## Computed maximum gap near the Fermi level, distance to the site's neighbours and change in volume per atom across point defects in crystals that contain carbon

Here you will find 16 point defects in crystals that contain carbon together with their maximum gap near the Fermi level, distance to the site's neighbours and change in volume per atom. Every value comes from a PBE calculation run in the unnamed plane-wave code.

```
crystal    crystal structure                                                             defect  max. gap near the Fermi level (eV)  mean distance to neighbours (Å)  change in volume (%)
KCaCO3F                P-6m2                                         Ba-doped, cell of 28 atoms                               4.102                            2.781                  2.33
TiSiC2                   R3m                                         As-doped, cell of 48 atoms                               0.482                            2.417                  2.46
LiC                     Immm  Mg-doped, −1% biaxial strain in the (001) plane, cell of 64 atoms                               3.129                            2.344                  0.55
Cd2AgCCl                P4mm                                          N-doped, cell of 40 atoms                               0.563                            2.315                  0.53
ScAl3C3             P6_3/mmc                                         Pb-doped, cell of 56 atoms                               0.441                            2.249                  1.64
Si5GeC4                  I-4                                         In-doped, cell of 40 atoms                               0.858                            2.228                  2.41
SnC                   P6_3mc                                                           16.7% Ga                               0.510                            2.121                 -3.27
SiC                     R-3m                                                           3.85% Ga                               0.281                            2.040                  0.55
Si3PbC4                 P3m1                                         Ga-doped, cell of 32 atoms                               0.390                            2.019                 -3.04
GeC                 wurtzite                                         Al-doped, cell of 48 atoms                               2.347                            2.015                  0.05
Si4SnC5                  R3m                                         Al-doped, cell of 40 atoms                               1.341                            2.003                  0.37
Si7GeC8                  R3m                                                            12.5% N                               0.866                            1.934                 -0.55
Ge3C5                  P-43m                                         Si-doped, cell of 64 atoms                               1.123                            1.896                 -0.46
ZrCdSeC                 P3m1                                         Ta-doped, cell of 36 atoms                               0.721                            1.884                 -0.71
C                    diamond                                          O-doped, cell of 54 atoms                               1.238                            1.727                  1.36
Na2MgC2O6                R-3                                          N-doped, cell of 44 atoms                               2.824                            1.310                  0.71
```

If you compare change in volume per atom with maximum gap near the Fermi level row by row, no consistent trend shows up.